### Point defects in crystals that contain rhodium: maximum atomic spin moment, density of states near the Fermi level and change in volume per atom

The table below gives maximum atomic spin moment, density of states near the Fermi level and change in volume per atom for 7 point defects in crystals that contain rhodium, calculated with PBEsol using the unnamed plane-wave code.

```
crystal,crystal structure,defect,max. spin moment of an atom (μB),DOS within 0.4 eV of the Fermi level (states/eV per atom),change in volume (%)
MnRhSb,half-Heusler,"In-doped, cell of 24 atoms",3.706,0.676,0.6
CuRh2Si,Heusler,"Mn-doped, cell of 32 atoms",3.516,0.425,0.5
CrRh3,Cu3Au type,4.17% Pt,1.803,0.989,0.4
CoRh,WC type,"12.5% Ni, +2% biaxial strain in the (0001) plane",1.967,1.244,0.0
MnAl2FeRh4,P4/mmm,"Co-doped, cell of 32 atoms",3.635,0.611,-0.5
Rh,fcc,"Co-doped, cell of 27 atoms",1.492,1.396,-0.7
Cr3Rh,Pm-3n,"Co-doped, cell of 32 atoms",0.874,1.385,-1.0
```

The density of states near the Fermi level ranges from 0.425 states/eV per atom for Mn-doped CuRh2Si to 1.396 states/eV per atom for Co-doped Rh. The maximum atomic spin moment and the density of states near the Fermi level mostly move in opposite directions: a larger maximum atomic spin moment usually comes with a lower density of states near the Fermi level. Compare In-doped MnRhSb with Mn-doped CuRh2Si. Although In-doped MnRhSb has the larger maximum atomic spin moment (3.706 μB, against 3.516 μB), its density of states near the Fermi level of 0.676 states/eV per atom is higher than the 0.425 states/eV per atom of Mn-doped CuRh2Si.